## Maximum atomic spin moment and band gap on the k-point mesh for a set of crystals that contain silicon

Below you will find 17 crystals that contain silicon, together with their maximum atomic spin moment and band gap on the k-point mesh. These numbers were calculated using VASP and r2SCAN. The crystal structures used here had already been relaxed with PBE+U, which is a different method. Gaps under 0.1 eV are given as zero. Only the mean atomic mass column was not calculated in this way: it is taken from the formula.

| crystal | structure | mean atomic mass (u) | max. spin moment of an atom (μB) | gap on the k-point mesh (eV) |
|---|---|---|---|---|
| Mn2CdSiO5 | P4/nmm | 37 | 4.6 | 1.2 |
| MnZnSi2O6 | C2/c | 27 | 4.6 | 2.4 |
| MnSi2O5 | C2/c | 24 | 4.6 | 3.6 |
| RbFeSi3O8 | C2 | 27 | 4.1 | 2.8 |
| CdFeSi2O6 | C2/c | 32 | 3.7 | 0.0 |
| Mn2Si4Pb3O14 | P321 | 46 | 3.7 | 0.7 |
| Ca2FeSi2O7 | P-42_1m | 25 | 3.6 | 0.8 |
| LaCrSi2O7 | Cmme | 33 | 2.8 | 0.8 |
| KCr3Si2O9 | Cmcm | 26 | 2.8 | 1.8 |
| Cr2CdSi2O8 | P-3c1 | 31 | 2.8 | 1.4 |
| SrCoSi2O6 | C2/c | 30 | 2.7 | 1.3 |
| Rb2CoSi2O6 | C222_1 | 35 | 2.6 | 2.2 |
| SrCrSi2O7 | Cmcm | 28 | 2.1 | 0.5 |
| Na2CrSiO5 | Pmmn | 23 | 2.0 | 0.6 |
| LiVSi2O6 | C2/c | 21 | 1.8 | 1.1 |
| RbVSiO4 | Pna2_1 | 33 | 1.8 | 1.6 |
| Sc3VSiO9 | P6_3 | 26 | 0.0 | 2.3 |

There is no clear link between the mean atomic mass and the maximum atomic spin moment among these crystals. Averaged over the 3 crystals that contain vanadium, the maximum atomic spin moment is 1.2 μB, compared with 3.3 μB for the remaining crystals.